The table lists the density of states near the Fermi level and work function of 14 films that contain copper, calculated at the PBE level with CP2K. The geometries used here were obtained from an earlier relaxation with PBEsol.

| crystal | crystal structure | film | DOS within 0.2 eV of the Fermi level (states/eV per atom) | work function (eV) |
|---|---|---|---|---|
| Cu2AgSn(100) | Pmn2_1 | 8.9 Å | 0.30 | 4.564 |
| Al9Cu7Ag2(10-10) | – | 7 Å, Ag at the surface | 0.30 | 4.335 |
| CuAg(111) | – | 9 Å, Cu at the surface | 0.30 | 4.594 |
| CuAu3(111) | Cu3Au type | 4.6 Å | 0.32 | 5.221 |
| Sr2CuO3(010) | Immm | 5.9 Å | 0.32 | 3.355 |
| Al3Cu2(0001) | – | 10 Å, Al at the surface | 0.37 | 4.340 |
| GaCuPtAs(11-20) | P3m1 | 7.6 Å | 0.41 | 4.705 |
| Co2CuAuSi4(010) | – | 11 Å, Au at the surface | 0.53 | 4.322 |
| Cu5Ir(100) | C2/m | 6.3 Å | 0.62 | 5.073 |
| Ni2CuSn(100) | Ama2 | 6.4 Å | 0.67 | 4.672 |
| NbCu(11-20) | NiAs type | 4.0 Å | 1.03 | 4.305 |
| ScZrCu2(110) | P4/mmm | 9.0 Å | 1.16 | 3.605 |
| CuIr(110) | P4/mmm | 7.5 Å | 1.65 | 5.205 |
| CoNiCuRu(100) | I-4m2 | 5.3 Å | 1.81 | 4.966 |

For the crystals listed, the density of states near the Fermi level shows no evident dependence on the work function. With work function values of 4.340 eV and 4.305 eV, Al3Cu2(0001) and NbCu(11-20) are nearly matched, yet their density of states near the Fermi level is 0.37 states/eV per atom and 1.03 states/eV per atom, respectively. The mean density of states near the Fermi level is 0.30 states/eV per atom for the 3 crystals that contain silver and 0.81 states/eV per atom for all others.